Here are calculated values for 10 crystals of space group R3m, covering band gaps, obtained with r2SCAN using VASP. These calculations start from structures that had already been relaxed with PBEsol. The mean atomic mass column comes straight from the chemical formula rather than from the calculations.

| crystal | mean atomic mass (u) | band gap (eV) |
|---|---|---|
| MgCo4O8 | 30 | 0.0 |
| Zn3Al2O6 | 31 | 2.2 |
| B2SbN | 39 | 0.0 |
| BaTi2PbO6 | 54 | 2.7 |
| ZnBeSe2 | 58 | 2.8 |
| Zn2SeS | 60 | 2.1 |
| Co2Ni2Pt | 86 | 0.0 |
| LuScNi2Sb2 | 97 | 0.3 |
| Ge4SnTe4Se | 100 | 0.5 |
| Hg5Se2S3 | 126 | 0.0 |

In this table the mean atomic mass and the band gap show no clear relation to each other. The mean band gap is 2.4 eV over the 3 crystals that contain zinc and 0.5 eV over the others.